The table below gives the density of states near the Fermi level and interlayer binding energy for 11 sheets that contain tellurium. All numbers come from PBE+D3(BJ) calculations run in GPAW.

| crystal | form | DOS within 0.2 eV of the Fermi level (states/eV per atom) | binding energy of the two layers (J/m²) |
|---|---|---|---|
| Ge2P2Te | parallel, P over P | 0.26 | 1.1171 |
| Pt2TeSe | turned 180°, Se over Te | 0.45 | 0.6954 |
| ZrTe2 | turned 180°, Te over a deeper Te | 0.34 | 0.4785 |
| ZrTeSe | parallel, Se over Se | 0.25 | 0.4746 |
| B2TeS2 | parallel, S over a deeper S | 0.30 | 0.4172 |
| NbTeSe | turned 180°, Se over Te | 1.03 | 0.4100 |
| SnTeSe | parallel, Te over Te | 0.31 | 0.4035 |
| HfTeS | parallel, Te over Hf | 0.21 | 0.3782 |
| VTe2 | turned 180°, Te over Te | 0.63 | 0.3703 |
| HfTeSe | parallel, Te over Se | 0.21 | 0.2871 |
| In2Te3 | parallel, Te over Te | 0.42 | 0.2418 |

Compare B2TeS2 and NbTeSe. Their interlayer binding energy is almost the same, 0.4172 J/m² and 0.4100 J/m². Their density of states near the Fermi level is not, with 0.30 states/eV per atom for B2TeS2 and 1.03 states/eV per atom for NbTeSe. Knowing the interlayer binding energy of a crystal in this table does not help much to guess its density of states near the Fermi level.